Arsenic-doped crystals: maximum gap near the Fermi level and substitution energy

The table lists the maximum gap near the Fermi level and substitution energy of 11 arsenic-doped crystals, calculated with PBE in Quantum ESPRESSO.

```
crystal      crystal structure                      defect  max. gap near the Fermi level (eV)  substitution energy (eV)
Si3Ge                      R3m  As-doped, cell of 28 atoms                               0.532                      0.44
Si5Ge                    P-3m1  As-doped, cell of 48 atoms                               0.336                      0.45
Si2Ge                    P-3m1  As-doped, cell of 24 atoms                               0.385                      0.53
ZnCd3Te4                 P-43m  As-doped, cell of 32 atoms                               0.654                      1.32
RuSi                     P2_13  As-doped, cell of 32 atoms                               0.268                      1.41
Mg2BeCd2Te5                R3m  As-doped, cell of 30 atoms                               1.327                      1.61
PbS                  rock salt  As-doped, cell of 32 atoms                               0.268                      1.69
ZnS                     P6_3mc  As-doped, cell of 36 atoms                               1.564                      2.49
La2SeO2                  P-3m1  As-doped, cell of 30 atoms                               1.605                      2.80
Li2Se             antifluorite  As-doped, cell of 48 atoms                               2.449                      3.04
Li5CuSO2                P4/mmm  As-doped, cell of 36 atoms                               1.765                      3.13
```

Averaged over the 4 crystals that contain silicon, the maximum gap near the Fermi level was 0.380 eV. For the remaining crystals the mean was 1.376 eV. A higher substitution energy generally went together with a larger maximum gap near the Fermi level.

Against this tendency, the maximum gap near the Fermi level of As-doped RuSi (0.268 eV) was smaller than that of As-doped Si3Ge (0.532 eV), even though its substitution energy was higher (1.41 eV against 0.44 eV). As-doped PbS and As-doped ZnCd3Te4 formed a further exception: As-doped PbS had the higher substitution energy of the two (1.69 eV against 1.32 eV), yet its maximum gap near the Fermi level of 0.268 eV was smaller than the 0.654 eV of As-doped ZnCd3Te4. Defect energies were given for neutral defects, with atoms exchanged with the pure elements.